Calculations with PBE in VASP gave the formation energy and band gap listed here. The table holds 9 crystals of space group Aem2 that contain selenium. Unlike the other columns, the mean atomic mass is not computed. The formula gives it.

```
crystal	formation energy (eV/atom)	band gap (eV)	mean atomic mass (u)
Li3PSeS3	-0.8945	2.41	28.4
AlCuSiSe4	-0.4348	0.00	62.1
ZnAl2Se4	-0.8185	1.81	62.2
Zn4TeSe2S	-0.6435	1.11	72.4
Cu2ZnSnSe4	-0.3400	0.00	78.4
AlGaAg2Se4	-0.4897	0.00	78.5
In2CuAgSe4	-0.4014	0.00	89.6
In2CdSe4	-0.5683	0.74	94.0
In2CdTe2Se2	-0.4627	0.65	107.9
```

- Compare band gap and formation energy. In most cases, the crystal with the larger band gap has the lower formation energy.
- The tendency does not hold for In2CdTe2Se2 and AlGaAg2Se4. The band gap is 0.65 eV for In2CdTe2Se2 and 0.00 eV for AlGaAg2Se4. The formation energy is -0.4627 eV/atom for In2CdTe2Se2 and -0.4897 eV/atom for AlGaAg2Se4, so higher for In2CdTe2Se2.
- Consider the 3 crystals that contain copper. On average their band gap is 0.00 eV. The remaining crystals average 1.12 eV.

With PBE, calculated band gaps are usually too small compared with measurement.